**Calculated maximum atomic spin moments of crystals that contain iron**

We report the maximum atomic spin moments of 16 crystals that contain iron. The values were obtained from PBEsol calculations in SIESTA. The crystal structures had been relaxed beforehand with a different method, r2SCAN. Unlike the other columns, the mean atomic mass was not calculated but taken from the formula.

```
crystal              structure  max. spin moment of an atom (μB)  mean atomic mass (u)
Ca2Fe2BrClO4                Cm                              3.92                  37.1
In2FeF4                 I4/mmm                              3.67                  51.6
BiFeO3                     R3c                              3.65                  62.6
TiFeO3                     R-3                              3.60                  30.3
Sr2FeBiO6               P4/mmm                              3.37                  53.6
Fe2PtSn                  F-43m                              2.96                 106.4
Fe2CoNi3Pt2               Pmmm                              2.94                  92.1
Ba2SrFe3O9               P-3m1                              2.92                  44.9
Sr2FeO3                   Immm                              2.89                  46.5
Fe3Co3Pt2                P-4m2                              2.88                  91.8
LaFeO3        cubic perovskite                              2.85                  48.6
MnFe2Co                   P4mm                              2.82                  56.4
Tl3Fe                 P4_2/mnm                              2.56                 167.2
Fe3Ge                 P6_3/mmc                              2.23                  60.0
InFe                    P6/mmm                              2.18                  85.3
SrSc2FeO6                  R-3                              1.76                  32.9
```

The maximum atomic spin moment does not follow the mean atomic mass in any clear way here. Ca2Fe2BrClO4 shows the largest maximum atomic spin moment, 3.92 μB. At the other end, SrSc2FeO6 has the smallest maximum atomic spin moment, 1.76 μB.